I used Quantum ESPRESSO 7.5 with r2SCAN to calculate the net spin moment per atom and degree of spin polarisation near the Fermi level of 11 crystals of two elements. The table collects the results. The structures used here were relaxed beforehand with PBEsol. I did not calculate the mean atomic mass. It follows directly from the formula of each crystal.

| crystal | structure | net moment per atom (μB) | mean atomic mass (u) | degree of spin polarisation (%) |
|---|---|---|---|---|
| Co2Pd | P-6m2 | 1.401 | 74.76 | 69.3 |
| Ni2Pt | CdI2 type | 0.576 | 104.16 | 75.7 |
| CrP | P6_3/mmc | 1.444 | 41.48 | 58.8 |
| CoCu | NiAs type | 0.922 | 61.24 | 52.1 |
| NiPt | P4/mmm | 0.617 | 126.89 | 64.9 |
| CoCu | R-3m | 0.899 | 61.24 | 53.9 |
| CoNi3 | C2/m | 0.970 | 58.75 | 76.3 |
| CoO | rock salt | 1.500 | 37.47 | 100.0 |
| Ni3Pd | Cu3Au type | 0.627 | 70.62 | 82.7 |
| NiPd | P-3m1 | 0.541 | 82.56 | 79.7 |
| Mn3P4 | Immm | 1.255 | 41.24 | 25.9 |

Crystals with a larger net spin moment per atom mostly have a lower mean atomic mass. I note Co2Pd and CoCu (NiAs type) as one departure from the rule. The net spin moment per atom of Co2Pd (1.401 μB) is larger than that of CoCu (NiAs type) (0.922 μB), and still its mean atomic mass, 74.76 u, is higher than 61.24 u. No crystal here has a net spin moment per atom above that of CoO (1.500 μB) or below that of NiPd (0.541 μB).